**Crystals of four elements: density, density of states near the Fermi level and mean nearest-neighbour distance**

The density, density of states near the Fermi level and mean nearest-neighbour distance of 18 crystals of four elements were calculated with PBEsol in VASP 6.6.1, and the results are collected in the following table. The mean atomic mass listed in the table is obtained from the formula and does not depend on the calculations.

```json
[
  {"crystal": "Ba2ZrMoO6", "structure": "Fm-3m", "density (g/cm³)": 6.70, "mean atomic mass (u)": 56, "DOS within 0.2 eV of the Fermi level (states/eV per atom)": 0.4, "mean nearest-neighbour distance (Å)": 2.1919},
  {"crystal": "LiTa2BiN4", "structure": "I-4m2", "density (g/cm³)": 11.39, "mean atomic mass (u)": 79, "DOS within 0.2 eV of the Fermi level (states/eV per atom)": 0.3, "mean nearest-neighbour distance (Å)": 2.1935},
  {"crystal": "Ga2In2GeTe5", "structure": "R3m", "density (g/cm³)": 6.73, "mean atomic mass (u)": 108, "DOS within 0.2 eV of the Fermi level (states/eV per atom)": 0.4, "mean nearest-neighbour distance (Å)": 2.9611},
  {"crystal": "Ti2WCN2", "structure": "Imm2", "density (g/cm³)": 9.12, "mean atomic mass (u)": 53, "DOS within 0.2 eV of the Fermi level (states/eV per atom)": 0.4, "mean nearest-neighbour distance (Å)": 2.0984},
  {"crystal": "TiTa4VC4", "structure": "C2/m", "density (g/cm³)": 12.12, "mean atomic mass (u)": 87, "DOS within 0.2 eV of the Fermi level (states/eV per atom)": 0.3, "mean nearest-neighbour distance (Å)": 2.1379},
  {"crystal": "ZrSi3Ge2C2", "structure": "Pm", "density (g/cm³)": 4.48, "mean atomic mass (u)": 43, "DOS within 0.2 eV of the Fermi level (states/eV per atom)": 0.2, "mean nearest-neighbour distance (Å)": 2.0333},
  {"crystal": "Co2Pd2RuSi5", "structure": "P4mm", "density (g/cm³)": 7.82, "mean atomic mass (u)": 57, "DOS within 0.2 eV of the Fermi level (states/eV per atom)": 0.5, "mean nearest-neighbour distance (Å)": 2.4652},
  {"crystal": "TaMnSi2Pb2", "structure": "C2/m", "density (g/cm³)": 10.17, "mean atomic mass (u)": 118, "DOS within 0.2 eV of the Fermi level (states/eV per atom)": 0.6, "mean nearest-neighbour distance (Å)": 2.6970},
  {"crystal": "TiW2CN2", "structure": "Cm", "density (g/cm³)": 12.71, "mean atomic mass (u)": 76, "DOS within 0.2 eV of the Fermi level (states/eV per atom)": 0.1, "mean nearest-neighbour distance (Å)": 2.1470},
  {"crystal": "Ba2CeRuO6", "structure": "Fm-3m", "density (g/cm³)": 6.90, "mean atomic mass (u)": 61, "DOS within 0.2 eV of the Fermi level (states/eV per atom)": 0.4, "mean nearest-neighbour distance (Å)": 2.1994},
  {"crystal": "BaCaRuO4", "structure": "I4mm", "density (g/cm³)": 5.96, "mean atomic mass (u)": 49, "DOS within 0.2 eV of the Fermi level (states/eV per atom)": 0.5, "mean nearest-neighbour distance (Å)": 2.1203},
  {"crystal": "LiVNCl", "structure": "P-6m2", "density (g/cm³)": 3.81, "mean atomic mass (u)": 27, "DOS within 0.2 eV of the Fermi level (states/eV per atom)": 0.5, "mean nearest-neighbour distance (Å)": 2.1806},
  {"crystal": "Ga2In2Sb3As", "structure": "Pm", "density (g/cm³)": 5.60, "mean atomic mass (u)": 101, "DOS within 0.2 eV of the Fermi level (states/eV per atom)": 0.1, "mean nearest-neighbour distance (Å)": 2.6311},
  {"crystal": "Ca2TiMoO6", "structure": "P4/mmm", "density (g/cm³)": 4.55, "mean atomic mass (u)": 32, "DOS within 0.2 eV of the Fermi level (states/eV per atom)": 0.2, "mean nearest-neighbour distance (Å)": 2.0721},
  {"crystal": "NiPtIr2Ge4", "structure": "Pm", "density (g/cm³)": 12.72, "mean atomic mass (u)": 116, "DOS within 0.2 eV of the Fermi level (states/eV per atom)": 0.2, "mean nearest-neighbour distance (Å)": 2.4411},
  {"crystal": "PdPt5SiGe2", "structure": "Amm2", "density (g/cm³)": 15.62, "mean atomic mass (u)": 139, "DOS within 0.2 eV of the Fermi level (states/eV per atom)": 0.2, "mean nearest-neighbour distance (Å)": 2.4859},
  {"crystal": "RbLaV2O6", "structure": "Fm-3m", "density (g/cm³)": 6.22, "mean atomic mass (u)": 42, "DOS within 0.2 eV of the Fermi level (states/eV per atom)": 0.3, "mean nearest-neighbour distance (Å)": 2.0759},
  {"crystal": "CoPt3Si3Ge", "structure": "Pm", "density (g/cm³)": 11.61, "mean atomic mass (u)": 100, "DOS within 0.2 eV of the Fermi level (states/eV per atom)": 0.3, "mean nearest-neighbour distance (Å)": 2.3618}
]
```

The density ranges from 3.81 g/cm³ for LiVNCl to 15.62 g/cm³ for PdPt5SiGe2. A higher density is, for most entries, accompanied by a higher mean atomic mass. Compared with Ga2In2Sb3As, Ti2WCN2 combines a higher density (9.12 g/cm³ versus 5.60 g/cm³) with a lower mean atomic mass (53 u versus 101 u), contrary to the tendency stated above. The lower density of Ga2In2Sb3As compared with Ti2WCN2, despite its heavier atoms, follows from its volume per atom of 30.0 Å³, against 9.7 Å³. Density being mean atomic mass over volume per atom, no other factor is involved. The comparison of TiW2CN2 with Ga2In2GeTe5 also departs from the trend. Although the density of TiW2CN2 is higher (12.71 g/cm³ compared with 6.73 g/cm³), its mean atomic mass of 76 u is lower than the 108 u found for Ga2In2GeTe5. That Ga2In2GeTe5 is less dense than TiW2CN2 while having heavier atoms is explained by the greater room its atoms occupy, with a volume per atom of 26.6 Å³ against 9.9 Å³. Density is mean atomic mass divided by volume per atom, so this is the whole explanation. Ba2ZrMoO6 and Ga2In2GeTe5 have nearly the same density (6.70 g/cm³ and 6.73 g/cm³) but clearly different mean atomic masses (56 u and 108 u). The 3 crystals that contain platinum have a mean density of 13.32 g/cm³, compared with 7.62 g/cm³ for the others.